## Table of band gap, effective hole mass and effective electron mass for crystals that contain indium

This exercise uses 7 crystals that contain indium. Their band gap, effective hole mass and effective electron mass come from calculations with PBE in VASP. The structures used here come from an earlier relaxation with r2SCAN. Whether all of these crystals can be made is not shown by calculations of this kind. Some exist only on paper.

| crystal | structure | band gap (eV) | hole mass (mₑ) | electron mass (mₑ) |
|---|---|---|---|---|
| LuInSi2O7 | C2 | 3.6 | 2.926 | 0.454 |
| YScInN3 | I4mm | 0.7 | 0.379 | 0.297 |
| CsInMoS4 | F-43m | 1.0 | 0.949 | 0.956 |
| Sr2TaInO6 | Fm-3m | 4.3 | 1.285 | 0.363 |
| Lu2Sc2Ga2InN7 | Imm2 | 1.0 | 0.422 | 0.342 |
| AlIn3N4 | Pc | 0.5 | 0.261 | 0.079 |
| AlInO3 | P6_3/mmc | 2.4 | 1.481 | 0.274 |

The band gap and the effective hole mass mostly rise together. A crystal with a larger band gap usually has a larger effective hole mass. Sr2TaInO6 has a larger band gap than LuInSi2O7 (4.3 eV against 3.6 eV). Yet its effective hole mass is smaller: 1.285 mₑ against 2.926 mₑ.